# Point defects in crystals that contain nitrogen: calculated distance to the site's neighbours, density of states near the Fermi level and change in volume per atom

Here are the distance to the site's neighbours, density of states near the Fermi level and change in volume per atom I got for 8 point defects in crystals that contain nitrogen. All values were calculated in VASP with PBE.

| crystal | crystal structure | defect | mean distance to neighbours (Å) | DOS within 0.4 eV of the Fermi level (states/eV per atom) | change in volume (%) |
|---|---|---|---|---|---|
| V2W5N7 | Amm2 | 14.3% C | 2.183 | 0.45 | 0.2 |
| Ti2CN | Cmmm | 12.5% Sn | 2.203 | 0.32 | 4.5 |
| Zr2Ti3N5 | C2/m | Sn-doped, cell of 30 atoms | 2.215 | 0.41 | 2.3 |
| TaNb2CN2 | Immm | 10% Hf | 2.225 | 0.40 | 0.7 |
| ZrHf2N2 | R-3m | 25% Ti | 2.242 | 0.46 | −1.7 |
| Zr2Hf2CN3 | R3m | S-doped, cell of 32 atoms | 2.476 | 0.29 | 2.8 |
| Hf3Ti2CN4 | R3m | 16.7% Pb | 2.540 | 0.31 | 6.6 |
| AlGaAsN | R3m | Te-doped, cell of 28 atoms | 2.596 | 0.13 | 3.0 |

- The distance to the site's neighbours ranged from 2.183 Å for V2W5N7 with 14.3% C up to 2.596 Å for Te-doped AlGaAsN.
- The density of states near the Fermi level and the distance to the site's neighbours tended to move in opposite directions: where the density of states near the Fermi level was higher, the distance to the site's neighbours was mostly smaller.
- This did not hold for ZrHf2N2 with 25% Ti compared with Ti2CN with 12.5% Sn. With a higher density of states near the Fermi level of 0.46 states/eV per atom against 0.32 states/eV per atom, ZrHf2N2 with 25% Ti still had a larger distance to the site's neighbours, 2.242 Å against 2.203 Å.